### Films with (100) faces: calculated minimum direct gap, ionisation energy and electron affinity

The table below lists the minimum direct gap, ionisation energy and electron affinity of 9 films with (100) faces, which I calculated with HSE06@PBE in GPAW. The crystal structures were relaxed beforehand with PBEsol.

| crystal | crystal structure | film | minimum direct gap (eV) | ionisation energy (eV) | electron affinity (eV) |
|---|---|---|---|---|---|
| NbGaO4(100) | I-4m2 | 3.8 Å | 5.898 | 9.1 | 3.462 |
| HfGeO4(100) | I-4m2 | 3.8 Å | 5.107 | 9.1 | 4.101 |
| PbClF(100) | P4/nmm | 6.1 Å | 4.522 | 7.0 | 2.629 |
| Al4GaP5(100) | Imm2 | 3.9 Å | 2.980 | 6.4 | 3.507 |
| Ga2InP3(100) | Imm2 | 7.9 Å | 2.101 | 5.7 | 3.764 |
| Pb2SeS(100) | P4/nmm | 8.6 Å | 1.678 | 4.9 | 3.315 |
| YAgTe2(100) | P-42_1m | 13.8 Å | 1.611 | 5.7 | 4.127 |
| Hf5Se2O8(100) | – | 12 Å, Se at the surface | 1.387 | 5.7 | 4.398 |
| K3AuGe4(100) | Pmmn | 16.4 Å | 0.703 | 3.3 | 2.700 |

Mean ionisation energy: 8.0 eV for the 3 crystals that contain oxygen, 5.5 eV for the others. In general, a higher ionisation energy goes with a larger minimum direct gap in this set, with some exceptions. I find that Hf5Se2O8(100) and Pb2SeS(100) break the tendency. Hf5Se2O8(100) has the higher ionisation energy (5.7 eV to 4.9 eV), while its minimum direct gap, 1.387 eV, is smaller than that of Pb2SeS(100), 1.678 eV.